Calculations with SevenNet-0, performed in SevenNet 0.13.0, provide the elastic constant C13 and Poisson's ratio of 16 crystals that contain nitrogen, which are shown in the table.

```
crystal      structure  C13 (GPa)  Poisson's ratio
BeGeN2           I-42d      153.4             0.25
HfTiCN          P4/mmm      101.2             0.27
Si3Ge3N8            R3      117.2             0.28
Hf2CN           P4/mmm      137.6             0.28
NbN             I4_1md      195.2             0.30
Sc2Al3In2N7        R3m       90.3             0.31
TiMoN              R3m      153.3             0.31
TiNbN2           P-6m2      157.7             0.31
Zr2HfN3         I4/mmm      166.6             0.33
Ti3Nb2N5          R-3m      234.3             0.34
ZrNbCrN3          I4mm      122.4             0.34
Hf2Nb3N5        I4/mmm      195.4             0.34
TaNb5C3N3        P-62m      195.8             0.36
HfWN2            P-3m1      290.5             0.38
ZrWN2            P-3m1      268.9             0.39
TaCrN2          P4/mmm      218.7             0.43
```

In this set, HfWN2 stands at the top in elastic constant C13, with 290.5 GPa, and Sc2Al3In2N7 at the bottom, with 90.3 GPa. As a rule, though not without exceptions, the crystals whose elastic constant C13 is higher are also those whose Poisson's ratio is higher. A case that does not fit is that of BeGeN2 and Sc2Al3In2N7. The elastic constant C13 is 153.4 GPa for BeGeN2 and 90.3 GPa for Sc2Al3In2N7, and the Poisson's ratio is 0.25 and 0.31, so the crystal with the higher elastic constant C13 here has the lower Poisson's ratio.